**Calculated lattice parameter a, density of states near the Fermi level and Fermi velocity for crystals of the CdI2 type**

This table gives computed lattice parameter a, density of states near the Fermi level and Fermi velocity for 11 crystals of the CdI2 type. The calculations used r2SCAN+rVV10 as implemented in VASP.

| crystal | a (Å) | DOS within 0.2 eV of the Fermi level (states/eV per atom) | mean Fermi velocity (×10⁵ m/s) |
|---|---|---|---|
| WMo2 | 4.4573 | 0.5 | 8.1 |
| HfTe2 | 3.9726 | 0.1 | 3.6 |
| IrTe2 | 3.9458 | 0.6 | 5.9 |
| RhTe2 | 3.9218 | 0.5 | 6.4 |
| VTe2 | 3.7122 | 0.7 | 2.4 |
| FeBr2 | 3.7011 | 0.8 | 1.5 |
| RuSe2 | 3.5587 | 1.2 | 2.9 |
| Te2C | 3.3429 | 0.6 | 7.0 |
| VS2 | 3.1842 | 0.7 | 3.1 |
| PtRu2 | 2.7058 | 1.0 | 5.4 |
| CuRu2 | 2.6617 | 1.1 | 4.2 |

The lattice parameter a reaches its maximum of 4.4573 Å for WMo2. Its minimum, 2.6617 Å, belongs to CuRu2. We observe an inverse trend between the density of states near the Fermi level and the lattice parameter a. Exceptions may occur. The trend does not hold for VTe2 and Te2C. VTe2 has a density of states near the Fermi level of 0.7 states/eV per atom, which is higher than the 0.6 states/eV per atom of Te2C. Its lattice parameter a of 3.7122 Å is still larger than the 3.3429 Å of Te2C.